For 8 copper-doped crystals, we calculate the substitution energy, change in volume per atom and density of states near the Fermi level with r2SCAN, running the calculations in the unnamed plane-wave code, and collect the results in the table below.

| crystal | crystal structure | defect | substitution energy (eV) | change in volume (%) | DOS within 0.4 eV of the Fermi level (states/eV per atom) |
|---|---|---|---|---|---|
| NbN | WC type | Cu-doped, cell of 36 atoms | 4.1 | −0.6 | 0.171 |
| NiSi2 | fluorite | Cu-doped, cell of 24 atoms | 2.0 | 1.7 | 0.287 |
| CoSi2 | fluorite | Cu-doped, cell of 24 atoms | 1.2 | 1.1 | 0.259 |
| GaNi | CsCl type | Cu-doped, cell of 32 atoms | 0.7 | 0.6 | 0.410 |
| NaAg2 | P6/mmm | Cu-doped, cell of 27 atoms | 0.6 | −1.3 | 0.261 |
| MnPd | CsCl type | Cu-doped, cell of 32 atoms | 0.5 | −0.8 | 0.453 |
| Al4Ag3 | I4/mmm | Cu-doped, cell of 35 atoms | 0.4 | −1.0 | 0.286 |
| Ti | hcp | Cu-doped, cell of 36 atoms | 0.2 | −1.1 | 1.115 |

No crystal here has a change in volume per atom above that of Cu-doped NiSi2, 1.7 %, and none falls below that of Cu-doped NaAg2, −1.3 %. Crystals with a larger change in volume per atom mostly have a higher substitution energy as well. Compare Cu-doped CoSi2 with Cu-doped NbN. The change in volume per atom is larger for Cu-doped CoSi2, 1.1 % against −0.6 %, and still the substitution energy of Cu-doped CoSi2 is lower: 1.2 eV against 4.1 eV. Each defect is neutral, and its energy describes the exchange of atoms with the pure elements.